## Effective electron masses of crystals that contain potassium

The table covers 6 crystals that contain potassium. Their effective electron masses were not measured but calculated, using rSCAN as implemented in Quantum ESPRESSO. Relaxed structures were taken from prior PBEsol calculations. The mean atomic mass was worked out from the formula and was not part of the computed results.

| crystal | mean atomic mass (u) | electron mass (mₑ) |
|---|---|---|
| KZnF3 (cubic perovskite) | 32 | 0.46 |
| RbKNiF6 (F-43m) | 33 | 3.10 |
| K2PdCl4 (P4/mmm) | 47 | 1.00 |
| K2PdBrCl3 (Amm2) | 53 | 0.90 |
| K2PdBr3Cl (Amm2) | 66 | 0.77 |
| K2PdBr4 (P4/mmm) | 72 | 0.74 |

The table showed no evident trend linking the effective electron mass to the mean atomic mass. The effective electron mass ranged from 0.46 mₑ for KZnF3 to 3.10 mₑ for RbKNiF6.